Computed maximum atomic spin moment and volume per atom for crystals of three elements

The table below has 10 crystals of three elements in it. The columns are maximum atomic spin moment and volume per atom. None of it is measured. It all comes from PBEsol runs in VASP 6.6.1.

| crystal | structure | max. spin moment of an atom (μB) | volume per atom (Å³) |
|---|---|---|---|
| Co3Au3Sn2 | P-6m2 | 1.1 | 15.59 |
| NdIrGe3 | I4mm | 3.1 | 19.13 |
| GdNiBi | half-Heusler | 6.8 | 22.13 |
| EuAg3Au2 | Cmmm | 6.6 | 20.24 |
| LaVGe4 | F222 | 0.7 | 18.98 |
| Mg3CoF8 | Cmmm | 2.7 | 11.03 |
| Li2VF6 | P4_2/mnm | 1.0 | 10.42 |
| EuRhGe3 | I4mm | 6.5 | 19.03 |
| Mn2AlCu | Pmmm | 2.6 | 12.40 |
| TiMnRh2 | Heusler | 3.7 | 13.92 |

Which crystal has the largest maximum atomic spin moment? That's GdNiBi, at 6.8 μB. The smallest belongs to LaVGe4, at 0.7 μB. Put the volume per atom next to the maximum atomic spin moment. Mostly, when one goes up, so does the other. Here's an exception. The volume per atom of LaVGe4, 18.98 Å³, is larger than the 11.03 Å³ of Mg3CoF8. Even so, the maximum atomic spin moment of LaVGe4 is smaller: 0.7 μB, where Mg3CoF8 has 2.7 μB. Here's a pair worth a look. Volume per atom: 19.13 Å³ for NdIrGe3, 19.03 Å³ for EuRhGe3. Close. Maximum atomic spin moment: 3.1 μB and 6.5 μB. Not close.